We calculated the band gaps of 10 crystals of space group P3m1 that contain arsenic with WC, running the calculations in Elk 10.4.9. The table gathers the results. The geometry of each crystal comes from an earlier relaxation with r2SCAN, a separate method. One column needs no calculation at all: the mean atomic mass comes straight from the formula.

```
crystal   band gap (eV)  mean atomic mass (u)
Al3Bi2As          0.000                  95.6
InB2As2P          0.000                  52.9
In2AsP            0.000                  83.9
GaInAs2           0.000                  83.6
Al3Sb2As          0.368                  66.6
Al3SbAs2          0.374                  58.8
AlInAs2           0.448                  72.9
GaB2As2P          0.562                  45.4
AlInAsP           1.087                  61.9
Al3AsP2           1.241                  36.3
```

Group the crystals by whether they contain aluminium. The 6 that do have a mean band gap of 0.586 eV, the others one of 0.141 eV. A crystal with a larger band gap will, more often than not, have a lower mean atomic mass. AlInAs2 and InB2As2P run against this tendency. AlInAs2 has the larger band gap of the two (0.448 eV and 0.000 eV), while its mean atomic mass is higher (72.9 u and 52.9 u).

Calculations like these do not tell us whether all of these crystals can actually be made. Some of them exist only on paper.